# Point defects in crystals that contain germanium: maximum gap near the Fermi level and substitution energy

The table gives calculated values of the maximum gap near the Fermi level and substitution energy for 12 point defects in crystals that contain germanium. The calculations were done in GPAW 26.7.0 with r2SCAN.

```
crystal,crystal structure,defect,max. gap near the Fermi level (eV),substitution energy (eV)
Si9Ge,R3m,"P-doped, cell of 30 atoms",0.738,0.461
Si5Ge2SnC4,R3,"As-doped, cell of 24 atoms",0.573,-0.206
Ge3N4,Fd-3m,"Pt-doped, cell of 28 atoms",2.205,1.445
GeC,P3m1,"Al-doped, cell of 30 atoms",2.114,0.065
Si3Ge3N8,Imm2,"Al-doped, cell of 28 atoms",2.694,-0.846
Ge2SnTe3,Cm,"Bi-doped, cell of 24 atoms",0.402,0.806
GeO2,P4_2/mnm,"Pt-doped, cell of 24 atoms",2.081,3.753
SiGe5,P3m1,"B-doped, cell of 36 atoms",0.261,0.958
SiGe5C6,P31m,"N-doped, cell of 36 atoms",2.428,0.959
Si5Ge6Sn,Pm,"B-doped, cell of 24 atoms",0.277,1.044
SiGe,R-3m,"C-doped, cell of 28 atoms",0.721,1.525
GeSnO4,P2/c,"Cl-doped, cell of 24 atoms",1.459,5.072
```

The maximum gap near the Fermi level and the substitution energy do not seem to be related in any clear way for these crystals. With 2.114 eV and 2.081 eV, Al-doped GeC and Pt-doped GeO2 are very close in maximum gap near the Fermi level. Their substitution energy, however, is 0.065 eV for Al-doped GeC and 3.753 eV for Pt-doped GeO2. The highest substitution energy is found for Cl-doped GeSnO4 and the lowest for Al-doped Si3Ge3N8, with values of 5.072 eV and -0.846 eV.

The energies of the defects are for the neutral case, where atoms are exchanged with the pure elements.